**Results for crystals of space group P2_13, net spin moment per atom, volume per atom and density**

The table lists net spin moment per atom, volume per atom and density for 10 crystals of space group P2_13, all calculated with PBEsol in Quantum ESPRESSO.

| crystal | net moment per atom (μB) | volume per atom (Å³) | density (g/cm³) |
|---|---|---|---|
| LiFeF3 | 0.80 | 10.7 | 3.7 |
| LiCrF3 | 0.80 | 11.1 | 3.5 |
| MnSi | 0.46 | 11.2 | 6.2 |
| LiMnF3 | 1.00 | 11.3 | 3.5 |
| FeGe | 0.51 | 12.1 | 8.8 |
| MnGe | 0.95 | 12.8 | 8.2 |
| CrGe | 0.38 | 13.0 | 8.0 |
| MnSn | 1.11 | 16.4 | 8.8 |
| FePb | 1.15 | 18.3 | 11.9 |
| MnPb | 1.57 | 19.5 | 11.1 |

Crystals with a larger volume per atom tend to have a higher density as well, though not in every case. Not every pair follows the tendency. The volume per atom of CrGe is larger than that of FeGe (13.0 Å³ versus 12.1 Å³), while its density of 8.0 g/cm³ is lower than the 8.8 g/cm³ of FeGe. The density follows from dividing the mean atomic mass by the volume per atom. Using u and Å³, multiply by 1.6605 to get g/cm³. For MnSi 6.2 g/cm³, MnGe 8.2 g/cm³, MnSn 8.8 g/cm³, MnPb 11.1 g/cm³, where only one element changes down a group, the density rises steadily.